### Films that contain zirconium, computed surface energy and mean nearest-neighbour distance

The table lists surface energy and mean nearest-neighbour distance for 17 films that contain zirconium, calculated with SevenNet-l3i5 in SevenNet.

```
crystal          crystal structure    film  surface energy (J/m²)  mean nearest-neighbour distance (Å)
ZrSiO4(110)               I4_1/amd   9.4 Å                   1.14                                1.732
ZrSiC2(11-20)               P6_3mc   5.0 Å                   1.12                                1.939
MgZr2O5(001)                  Cmcm  15.6 Å                   1.36                                2.015
ZrO2(001)                   P2_1/c  10.4 Å                   1.20                                2.029
Sr2ZrTiO6(100)                I4/m   5.6 Å                   0.80                                2.033
ZrHfO4(010)                   Pmmn   7.1 Å                   0.89                                2.033
ZrTi4N5(001)                  Immm  22.7 Å                   2.54                                2.099
ZrHfTi2N4(100)              I4/mmm   8.8 Å                   1.36                                2.123
Sr2ZrHfO6(100)                I4/m   8.7 Å                   1.11                                2.133
ZrHfN(100)                  Pmn2_1   6.6 Å                   1.30                                2.135
Zr2NbCN2(010)                 Imm2   9.1 Å                   1.38                                2.191
Zr2HfN3(001)                  Immm  14.6 Å                   2.14                                2.236
Zr3C2(0001)                   R-3c  10.7 Å                   0.73                                2.282
CaZrCo4Si4(010)               C2/m   3.8 Å                   1.86                                2.332
ZrTiSi2(010)                Pmn2_1   6.7 Å                   2.20                                2.535
Zr2Si(101)                  I4/mcm   4.1 Å                   1.78                                2.652
ZrTe(11-20)              NiAs type   5.6 Å                   0.85                                2.875
```

Mean nearest-neighbour distance is largest for ZrTe(11-20), at 2.875 Å, and smallest for ZrSiO4(110), at 1.732 Å. The table gives no clear connection between surface energy and mean nearest-neighbour distance.